### Crystals of space group C2 that contain sulfur, calculated band gaps

For 9 crystals of space group C2 that contain sulfur, the band gaps were calculated with r2SCAN using VASP. The results are given below. The crystal structures had been relaxed beforehand with PBE. The column of mean atomic mass follows from composition alone.

| crystal | band gap (eV) | mean atomic mass (u) |
|---|---|---|
| BiSbS3 | 1.5 | 85.38 |
| ZrSnSe2S2 | 1.3 | 72.00 |
| GaAgSeS | 0.9 | 72.16 |
| Ge2Se3S | 2.0 | 69.04 |
| Ag6TeSI2 | 0.8 | 106.07 |
| Mg2C2S3O3 | 2.8 | 21.68 |
| SiSn3S8 | 2.5 | 53.39 |
| Ag6TeSBr2 | 0.8 | 96.67 |
| Si3SnS8 | 2.6 | 38.29 |

Across the table, the mean atomic mass generally falls as the band gap rises. The tendency does not hold for BiSbS3 and ZrSnSe2S2. Although BiSbS3 has the larger band gap, 1.5 eV compared with 1.3 eV, its mean atomic mass of 85.38 u is higher than the 72.00 u of ZrSnSe2S2. Crystals that contain silver, 3 in number, average a band gap of 0.8 eV. The rest average 2.1 eV.